## Density, formation energy and mean nearest-neighbour distance in crystals that contain lead

For 11 crystals that contain lead, the density, formation energy and mean nearest-neighbour distance given below were calculated with HSE06 using the unnamed plane-wave code. Mean atomic mass is fixed by the formula and needs no calculation.

```
crystal            mean atomic mass (u)  density (g/cm³)  formation energy (eV/atom)  mean nearest-neighbour distance (Å)
Ba7CaPb16 (Pm)                      180            7.909                      −0.525                                 3.27
BaCaPb4 (Pnma)                      168            8.194                      −0.434                                 3.23
Pb2TeS (Pmmm)                       144            7.787                      −0.477                                 3.05
HgPb3Se4 (P-43m)                    142            6.316                      −0.341                                 2.81
CdPb3Se4 (Pm-3m)                    131            7.817                      −0.565                                 3.03
LiCuHgPbTe4 (I-4)                   124            6.351                      −0.368                                 2.68
Pb4Se5S3 (Cm)                       110            6.432                       0.003                                 2.73
InFe2Pb (Imm2)                      108            8.893                       0.107                                 2.75
Sn5PbS6 (C2/m)                       83            5.567                      −0.383                                 2.86
SrCu4PbO4 (I-4m2)                    61            6.801                      −1.035                                 1.96
Ca3PbF8 (Pm-3m)                      40            4.538                      −3.639                                 2.41
```

Formation energy and density are not clearly related in these crystals. The mean formation energy is −1.533 eV/atom for the 3 crystals that contain calcium and −0.382 eV/atom for the remainder.